### Summary of computed shear modulus and Poisson's ratio for crystals of space group C2/m

We calculated the shear modulus and Poisson's ratio of 9 crystals of space group C2/m with PET-OMAD-S as implemented in UPET 0.3.1, and the values are collected in the table.

| crystal | shear modulus (GPa) | Poisson's ratio |
|---|---|---|
| Al3Cu | 34.63 | 0.331 |
| Ru3WO8 | 101.56 | 0.328 |
| ScGa2Cu3O6 | 53.91 | 0.343 |
| GaAlSb2 | 24.24 | 0.314 |
| YScAl2N4 | 111.92 | 0.256 |
| Y2Ge2O7 | 45.70 | 0.338 |
| Na2LiRh3O6 | 60.52 | 0.289 |
| GeSn2Te4 | 22.04 | 0.271 |
| ZrPtSn2Se8 | 19.62 | 0.234 |

The shear modulus and the Poisson's ratio did not show any consistent trend with respect to each other in this set. With 111.92 GPa, YScAl2N4 showed the highest shear modulus of all entries. At the other end, the shear modulus of ZrPtSn2Se8 was 19.62 GPa.